### Calculated band gap on the k-point mesh and net spin moment per atom of crystals that contain chromium

For this exercise we take 17 crystals that contain chromium and tabulate their band gap on the k-point mesh and net spin moment per atom, values that were calculated with r2SCAN using VASP. The calculations were done on structures relaxed beforehand with a separate method, PBE+U. Zero stands for any gap under 0.1 eV. Only the mean atomic mass does not stem from the calculations, since the formula already determines it.

| crystal | structure | gap on the k-point mesh (eV) | net moment per atom (μB) | mean atomic mass (u) |
|---|---|---|---|---|
| Cr6ReO12 | R-3 | 0.53 | 1.00 | 36 |
| VCr2O5 | Cmcm | 0.52 | 0.88 | 29 |
| La3TiCr5O14 | P321 | 0.77 | 0.65 | 41 |
| MnCrP2O8 | P2_1/m | 0.60 | 0.58 | 25 |
| Rb2Sc2Cr2O7 | P-3m1 | 0.00 | 0.46 | 37 |
| TaCrO3F2 | Cmcm | 1.17 | 0.43 | 46 |
| CrCoBi2O6 | P-1 | 0.30 | 0.40 | 62 |
| KNa4CrO4 | Pmn2_1 | 0.60 | 0.30 | 25 |
| CrAg2SnO5 | P1 | 0.12 | 0.22 | 52 |
| Sr2CrOF6 | Cc | 0.36 | 0.20 | 36 |
| K2Hf4Cr2O13 | C2/m | 0.38 | 0.19 | 53 |
| Rb2VCrF10 | Pmc2_1 | 0.00 | 0.00 | 33 |
| Sr3CrNiO6 | R-3c | 0.19 | 0.00 | 43 |
| Ba2CrCoO5 | Ima2 | 0.67 | 0.00 | 52 |
| Ba3Cr2IrO9 | P6_3/mmc | 0.56 | 0.00 | 57 |
| CsCrBeF6 | P2_1/m | 2.46 | 0.00 | 34 |
| Li2Cr2TeO6 | C2/m | 0.62 | 0.00 | 31 |

Sorting the crystals by net spin moment per atom leaves the mean atomic mass scattered, so within this table the two are not clearly related.